Table contents: surface energy and mean nearest-neighbour distance of 14 films with (010) faces, from MACE-MPA-0 calculations performed with MACE.

| crystal | crystal structure | film | surface energy (J/m²) | mean nearest-neighbour distance (Å) |
|---|---|---|---|---|
| NbWMo(010) | Fmm2 | 11.3 Å | 2.8 | 2.736 |
| TaW(010) | Cmmm | 4.6 Å | 2.8 | 2.708 |
| NbW(010) | Cmme | 6.9 Å | 2.7 | 2.738 |
| HfTa2C3(010) | Immm | 4.5 Å | 2.0 | 2.154 |
| Mg3ZnO4(010) | C2/m | 7.5 Å | 1.9 | 2.054 |
| TaNbAsP(010) | Imm2 | 3.4 Å | 1.8 | 2.480 |
| PdPtSi2(010) | Pmc2_1 | 18.2 Å | 1.7 | 2.422 |
| Hf2Al3Cu(010) | Cm | 8.6 Å | 1.6 | 2.598 |
| ZrO2(010) | Pca2_1 | 10.2 Å | 1.4 | 2.091 |
| TiAl4Co(010) | Amm2 | 3.9 Å | 1.4 | 2.460 |
| GeSnO4(010) | P2_1/c | 9.9 Å | 1.1 | 1.892 |
| SnSiO4(010) | Cmmm | 6.5 Å | 0.9 | 1.873 |
| Fe2SbAsS2(010) | Pc | 17.4 Å | 0.8 | 2.259 |
| Nb2O5(010) | Pmmn | 6.5 Å | 0.7 | 1.887 |

In most cases the mean nearest-neighbour distance is larger where the surface energy is higher. For Mg3ZnO4(010) and TiAl4Co(010) the trend does not hold: Mg3ZnO4(010) has the higher surface energy (1.9 J/m², 1.4 J/m² for TiAl4Co(010)), and its mean nearest-neighbour distance of 2.054 Å is smaller than the 2.460 Å of TiAl4Co(010).